# Crystals of space group C2/m: density and mean nearest-neighbour distance

The table lists the density and mean nearest-neighbour distance of 10 crystals of space group C2/m, calculated with PET-OMat-S in UPET 0.3.1. Unlike the other columns, the mean atomic mass needs no calculation and follows from the formula.

```
crystal   mean atomic mass (u)  density (g/cm³)  mean nearest-neighbour distance (Å)
Ru2Mo                     99.4            11.43                               2.6449
Ni3Pd2                    77.8            10.16                               2.5374
Cr3Se4                    67.4             5.58                               2.5475
Al5Cu4Au                  58.6             6.60                               2.4907
ZrRuN2                    55.1             8.53                               2.1646
ZrTiSi4                   41.9             4.44                               2.5308
V2Cd2O7                   39.9             4.45                               1.8368
MnZnO2                    38.1             5.83                               2.2016
Al3Cu                     36.1             4.00                               2.6736
Na2MnO3                   24.8             3.79                               2.0722
```

Sorting by mean atomic mass roughly sorts by density too: a higher mean atomic mass mostly goes with a higher density. Cr3Se4 and ZrRuN2 break the pattern. Cr3Se4 has the higher mean atomic mass, 67.4 u to 55.1 u, but its density is lower, 5.58 g/cm³ to 8.53 g/cm³. Cr3Se4 has the heavier atoms but still the lower density. The reason is its volume per atom of 20.07 Å³, against 10.72 Å³ for ZrRuN2. Density is mass over volume, and here the volume difference dominates. ZrTiSi4 and MnZnO2 form a further exception. ZrTiSi4's mean atomic mass is higher, at 41.9 u against 38.1 u, and still its density is lower: 4.44 g/cm³ against 5.83 g/cm³ for MnZnO2. Although the atoms of ZrTiSi4 are heavier on average than those of MnZnO2, they take up more room: 15.66 Å³ against 10.84 Å³ per atom. Density is mean atomic mass over volume per atom, so the larger volume makes ZrTiSi4 the less dense crystal. The mean density is 4.69 g/cm³ for the 3 crystals that contain oxygen and 7.25 g/cm³ for all others.